# Computed densities of states near the Fermi level of crystals of space group P4/nmm

The values in the table were obtained from PBEsol calculations in GPAW 26.7.0 and cover the densities of states near the Fermi level of 19 crystals of space group P4/nmm. The geometries came from an earlier relaxation with PBE. No calculation was needed for the mean atomic mass, which followed from the formula.

```
crystal	mean atomic mass (u)	DOS within 0.2 eV of the Fermi level (states/eV per atom)
PdSi	67.3	0.252
InBi	161.9	0.291
Cu2Sb	83.0	0.305
TaAlN	74.0	0.379
In2Au	142.2	0.389
TiAg	77.9	0.470
TaVN	82.0	0.491
YPt2Si2	107.0	0.492
LiFeP	31.3	0.518
LaPt2Si2	117.0	0.527
LaPt2SiGe	126.0	0.553
TaNbN	96.0	0.598
CaTiBePb2	102.3	0.609
SrRuN2	54.2	0.617
TiCu	55.7	0.623
PdIrGe	123.8	0.694
TiPdGe	75.6	0.842
FeNi	57.3	0.919
CePt2Si2	117.3	1.192
```

In this table, the density of states near the Fermi level and the mean atomic mass showed no clear relation. Of the crystals in the table, CePt2Si2 had the highest density of states near the Fermi level, at 1.192 states/eV per atom, and PdSi the lowest density of states near the Fermi level, at 0.252 states/eV per atom. With a density of states near the Fermi level of 0.518 states/eV per atom for LiFeP and 0.527 states/eV per atom for LaPt2Si2, the two crystals were close in density of states near the Fermi level, yet their mean atomic mass came out clearly apart, at 31.3 u and 117.0 u.